**Mean nearest-neighbour distance, surface energy and density of states near the Fermi level of films with (10-10) faces**

The table lists the mean nearest-neighbour distance, surface energy and density of states near the Fermi level of 14 films with (10-10) faces. All values were calculated with PBE in the unnamed plane-wave code.

```
crystal            crystal structure    film  mean nearest-neighbour distance (Å)  surface energy (J/m²)  DOS within 0.2 eV of the Fermi level (states/eV per atom)
ReB2(10-10)                 P6_3/mmc   7.6 Å                                1.908                   3.19                                                       0.31
PtBi2(10-10)                    P31m  11.6 Å                                2.761                   0.63                                                       0.41
PdTe2(10-10)               CdI2 type  17.7 Å                                2.693                   0.38                                                       0.44
CrSb(10-10)                NiAs type   7.0 Å                                2.713                   0.92                                                       0.45
NbC(10-10)                 NiAs type  21.6 Å                                2.220                   2.51                                                       0.48
TiTaAlC(10-10)                 P-3m1  13.3 Å                                2.295                   2.81                                                       0.55
Li2Ga4PtRh(10-10)               R-3m   3.8 Å                                2.544                   0.93                                                       0.56
AlNi(10-10)                     R-3m   8.7 Å                                2.403                   1.41                                                       0.59
InSn(10-10)                NiAs type   8.0 Å                                3.069                   0.31                                                       0.66
LiZrTa(10-10)               P6_3/mmc  16.5 Å                                2.692                   1.26                                                       0.96
Ru(10-10)                        hcp  11.6 Å                                2.637                   2.99                                                       1.21
Ni3W2Si(10-10)              P6_3/mmc   4.1 Å                                2.361                   2.80                                                       1.30
CoRh(10-10)                     R-3m   5.3 Å                                2.497                   2.21                                                       1.55
Pd(10-10)                        hcp  19.2 Å                                2.740                   1.35                                                       2.31
```

The mean nearest-neighbour distance ranged from 1.908 Å for ReB2(10-10) to 3.069 Å for InSn(10-10). In most pairs of crystals, the one with the higher surface energy had the smaller mean nearest-neighbour distance. Not every pair followed it. Ru(10-10) had a higher surface energy than NbC(10-10) (2.99 J/m² against 2.51 J/m²), but a mean nearest-neighbour distance of 2.637 Å, which was larger than the 2.220 Å of NbC(10-10). Pd(10-10) compared with PdTe2(10-10) is an exception too. Although the surface energy of Pd(10-10) is higher (1.35 J/m² against 0.38 J/m²), its mean nearest-neighbour distance is larger: 2.740 Å against 2.693 Å.